Here are the calculated density, density of states at the Fermi level and formation energy for 6 crystals that contain silicon, obtained with revPBE in SIESTA 5.4.2. The mean atomic mass is not an output of the calculations but is fixed by the formula.

| crystal | mean atomic mass (u) | density (g/cm³) | DOS at the Fermi level (states/eV per atom) | formation energy (eV/atom) |
|---|---|---|---|---|
| SiSn (NiAs type) | 73.40 | 5.15 | 0.543 | 0.442 |
| NiPdSi (P6_3/mmc) | 64.40 | 8.25 | 0.551 | -0.461 |
| SiSn (rock salt) | 73.40 | 5.22 | 0.554 | 0.379 |
| NiPtSi (P6_3/mmc) | 93.95 | 11.97 | 0.625 | -0.455 |
| CoNiSi (P6_3/mmc) | 48.57 | 7.35 | 0.584 | -0.412 |
| NiIrSi (P6_3/mmc) | 93.00 | 12.35 | 0.593 | -0.457 |

The density of states at the Fermi level is highest for NiPtSi (0.625 states/eV per atom) and lowest for SiSn (NiAs type) (0.543 states/eV per atom). There is a tendency for the density of states at the Fermi level to be higher in crystals whose density is higher. Compare NiPdSi with SiSn (rock salt): density 8.25 g/cm³ against 5.22 g/cm³, density of states at the Fermi level 0.551 states/eV per atom against 0.554 states/eV per atom. The density of NiPdSi is higher, and still its density of states at the Fermi level is lower.